Below, the table shows the volume per atom and density of 10 crystals that contain indium, as we calculate them with PBEsol in the unnamed code. Unlike the other columns, the mean atomic mass is not a calculated result but follows from the formula.

```
crystal      structure  volume per atom (Å³)  mean atomic mass (u)  density (g/cm³)
GaIn4Sb5           R3m                33.420                   114              5.7
In2SbP           P-4m2                29.761                    96              5.3
In3AgAs2Se2      P-4m2                27.790                    95              5.7
In3Ag5S4            Cm                24.956                    84              5.6
AlInSn4P2        P-6m2                23.346                    85              6.0
In2Co             Fddd                17.662                    96              9.0
In4PN3            P3m1                17.613                    67              6.3
Ti12GaIn2Sn      P-6m2                17.006                    62              6.1
Lu3InN4           Cmmm                12.974                    87             11.1
Y3Ga2InN6           Cm                12.526                    50              6.7
```

- Crystals with a higher density tend to have a smaller volume per atom.
- The trend breaks for In2Co and Ti12GaIn2Sn. Although the density of In2Co is higher (9.0 g/cm³, compared with 6.1 g/cm³ for Ti12GaIn2Sn), the volume per atom of In2Co is larger (17.662 Å³, compared with 17.006 Å³).
- Although its atoms take up more room, In2Co is denser than Ti12GaIn2Sn because its mean atomic mass is higher (96 u compared with 62 u). Density equals mean atomic mass over volume per atom, so this difference decides the result.
- The 3 crystals that contain nitrogen have a mean volume per atom of 14.371 Å³, while the others average 24.849 Å³.

Whether all of these crystals can be made is a question these calculations do not answer, and some of them exist only on paper.